# Calculated elastic constant C13 and density of crystals of three elements

Below are the elastic constant C13 and density of 9 crystals of three elements. All values come from calculations with SevenNet-l3i5 in SevenNet.

| crystal | structure | C13 (GPa) | density (g/cm³) |
|---|---|---|---|
| TaGa2Ni | I4/mmm | 118.05 | 10.324 |
| AlAuO2 | R-3m | 83.08 | 9.498 |
| CaTeO4 | I4_1/a | 37.53 | 4.683 |
| Ti2RuMo | P4/mmm | 147.35 | 8.025 |
| Hf4AlN3 | P6_3/mmc | 129.29 | 11.696 |
| GaNO4 | P3_221 | 56.04 | 3.827 |
| ZrSnSe4 | P-4m2 | 45.19 | 5.698 |
| Ti3Co8Mo | R3m | 147.65 | 8.055 |
| ScInN2 | P4/mmm | 114.21 | 6.337 |

On the whole, the elastic constant C13 and the density rise together: where the elastic constant C13 is higher, the density is mostly higher too. An exception can be seen in Ti2RuMo and TaGa2Ni. With an elastic constant C13 of 147.35 GPa against 118.05 GPa, Ti2RuMo has the higher elastic constant C13, and still its density is lower: 8.025 g/cm³ against 10.324 g/cm³ for TaGa2Ni. If we take only the 3 crystals that contain oxygen, the mean elastic constant C13 is 58.88 GPa. The crystals outside this group give a mean of 116.96 GPa.